For this exercise we took 6 point defects in crystals that contain indium and calculated their maximum shift of a host atom, gap between filled and empty levels and outward shift of the neighbours with PBEsol, using VASP. The results are in the table.

| crystal | crystal structure | defect | max. shift of a host atom (Å) | gap between filled and empty levels (eV) | mean outward shift of neighbours (Å) |
|---|---|---|---|---|---|
| AlIn2N3 | P3m1 | In-on-Al antisite (site 2 of 2), cell of 36 atoms | 0.224 | 0.169 | 0.2 |
| ScInN2 | Pmm2 | In vacancy (site 3 of 3), cell of 23 atoms | 0.169 | 0.000 | 0.1 |
| In4SbAsP2 | P-4m2 | Sb-on-As antisite, −0.75% biaxial strain in the (001) plane, cell of 32 atoms | 0.124 | 0.000 | 0.1 |
| YSc3InN5 | R3m | Y-on-Sc antisite (site 2 of 3), cell of 30 atoms | 0.081 | 0.416 | 0.1 |
| YScInN3 | P3m1 | In-on-Sc antisite, cell of 24 atoms | 0.068 | 1.369 | 0.1 |
| AlIn3Sb2P2 | R3m | Al vacancy, cell of 31 atoms | 2.041 | 0.000 | −0.5 |

The maximum shift of a host atom and the gap between filled and empty levels tended to move in opposite directions. Crystals whose maximum shift of a host atom was larger mostly had a gap between filled and empty levels that was smaller. The trend breaks for the In-on-Al antisite in AlIn2N3 and the Sb-on-As antisite in In4SbAsP2. Although the maximum shift of a host atom of the In-on-Al antisite in AlIn2N3 is larger (0.224 Å, compared with 0.124 Å for the Sb-on-As antisite in In4SbAsP2), the gap between filled and empty levels of the In-on-Al antisite in AlIn2N3 is larger (0.169 eV, compared with 0.000 eV).